Volume per atom and band gap of crystals that contain germanium

The table lists the volume per atom and band gap of 8 crystals that contain germanium, calculated with r2SCAN+D3(BJ) in VASP 6.6.1.

| crystal | volume per atom (Å³) | band gap (eV) |
|---|---|---|
| ZnGeH6 (R-3) | 10.00 | 0.000 |
| ZnGa2GeO6 (P-6m2) | 10.68 | 0.000 |
| BaAl2AuGe (I4mm) | 22.00 | 0.000 |
| GePBr (P6_3mc) | 23.21 | 0.442 |
| Ge11Sn (P3m1) | 23.59 | 0.000 |
| TaGe2Sb (P3m1) | 24.34 | 0.000 |
| BaGe2 (CdI2 type) | 27.45 | 0.000 |
| Sc2GeTe4 (R-3m) | 30.88 | 0.000 |

Of all entries, the volume per atom of Sc2GeTe4 was largest (30.88 Å³), and that of ZnGeH6 was smallest (10.00 Å³). In these results, volume per atom and band gap did not appear to be related in any clear way. GePBr and Ge11Sn had nearly the same volume per atom (23.21 Å³ and 23.59 Å³), but their band gap differed clearly (0.442 eV against 0.000 eV).